### Calculated electronic permittivity, birefringence and band gap of crystals that contain gallium

The table lists the electronic permittivity, birefringence and band gap of 6 crystals that contain gallium, calculated with HLE16 in VASP. A relaxation with r2SCAN precedes these calculations and supplies the crystal structures.

| crystal | structure | electronic relative permittivity | birefringence, extraordinary less ordinary index | band gap (eV) |
|---|---|---|---|---|
| Ga2O3 | R-3c | 3.67 | −0.0207 | 3.6 |
| Mg2GaAgS4 | I-42m | 3.87 | −0.0329 | 3.5 |
| ScAl2Ga3N6 | P-4m2 | 4.96 | 0.0121 | 3.1 |
| Mg2GaAuS4 | I-42m | 4.36 | −0.1065 | 2.7 |
| GaIn3O6 | R3 | 3.92 | −0.0408 | 2.4 |
| GaP | zinc blende | 8.28 | 0.0000 | 2.3 |

The highest electronic permittivity belongs to GaP (8.28), the lowest to Ga2O3 (3.67). Ranking the crystals by electronic permittivity and by band gap gives broadly opposite orders, with a higher electronic permittivity usually meaning a smaller band gap. Counter to this tendency, the band gap of ScAl2Ga3N6 (3.1 eV) is larger than that of GaIn3O6 (2.4 eV), even though the electronic permittivity of ScAl2Ga3N6 is higher (4.96 vs 3.92).